### Work function and density of states near the Fermi level across films that contain ruthenium

The numbers below are calculated, not measured: work function and density of states near the Fermi level for 12 films that contain ruthenium, obtained with PBEsol in Quantum ESPRESSO.

\begin{tabular}{lrrrr}
\hline
crystal & crystal structure & film & work function (eV) & DOS within 0.2 eV of the Fermi level (states/eV per atom) \\
\hline
Rh3Ru2(001) & – & 9 Å, Ru at the surface & 5.23 & 1.5 \\
Co2Rh2Ru(110) & I4/mmm & 3.7 Å & 5.01 & 1.5 \\
NiCu3Ru(110) & I4mm & 7.1 Å & 4.86 & 1.1 \\
RhRu2(001) & C2/m & 18.4 Å & 5.07 & 1.1 \\
Al4Co3Ru(110) & P4/mmm & 6.1 Å & 4.90 & 1.0 \\
ZnIrRuSn(110) & P4mm & 6.6 Å & 4.82 & 1.0 \\
Fe3RuSi4(001) & – & 9 Å, Ru at the surface & 4.54 & 0.9 \\
TaAlRu2(110) & P4/mmm & 6.5 Å & 4.77 & 0.8 \\
RuMoGe2(100) & P2\_1 & 14.7 Å & 4.64 & 0.7 \\
CuRuBC(010) & Amm2 & 7.0 Å & 4.93 & 0.7 \\
Al4CuRu(100) & I422 & 8.9 Å & 4.36 & 0.6 \\
TiAlNiRu(110) & P4mm & 10.7 Å & 4.58 & 0.4 \\
\hline
\end{tabular}

Averaged over the 3 crystals that contain rhodium, the density of states near the Fermi level comes to 1.4 states/eV per atom, compared with 0.8 states/eV per atom for the remaining ones. Work function and density of states near the Fermi level broadly move in the same direction in this set: a larger work function tends to come with a higher density of states near the Fermi level. CuRuBC(010) and ZnIrRuSn(110) go against the trend. The work function is larger for CuRuBC(010) (4.93 eV versus 4.82 eV), but the density of states near the Fermi level of CuRuBC(010) (0.7 states/eV per atom) is lower than that of ZnIrRuSn(110) (1.0 states/eV per atom).